Below are gap between filled and empty levels and substitution energy for 9 point defects in crystals that contain oxygen. All values come from r2SCAN+D4 calculations run in the unnamed code.

```
crystal   crystal structure                      defect  gap between filled and empty levels (eV)  substitution energy (eV)
LaAlO3                 R-3c  Hg-doped, cell of 70 atoms                                      0.00                    11.630
Mg2SiO4               P-3m1   N-doped, cell of 42 atoms                                      0.00                     6.122
MgO               rock salt   F-doped, cell of 32 atoms                                      0.00                     3.484
NaHO                 P2_1/m  Sr-doped, cell of 48 atoms                                      0.00                    -0.685
Ag3SO4F               P-43m  Na-doped, cell of 36 atoms                                      1.33                    -3.465
AlAgO2                 R-3m  Se-doped, cell of 52 atoms                                      1.73                     5.431
Ca2Ga2O5               Ima2  Se-doped, cell of 36 atoms                                      2.57                     5.349
LiO                P6_3/mmc   K-doped, cell of 32 atoms                                      2.59                     4.149
BaIn2O4              P2_1/m  Ga-doped, cell of 28 atoms                                      2.81                    -0.043
```

Compared crystal by crystal, substitution energy and gap between filled and empty levels follow no recognizable pattern. The highest substitution energy belongs to Hg-doped LaAlO3 with 11.630 eV, the lowest substitution energy to Na-doped Ag3SO4F with -3.465 eV.

The defects are neutral, and their energies are for atoms exchanged with the pure elements.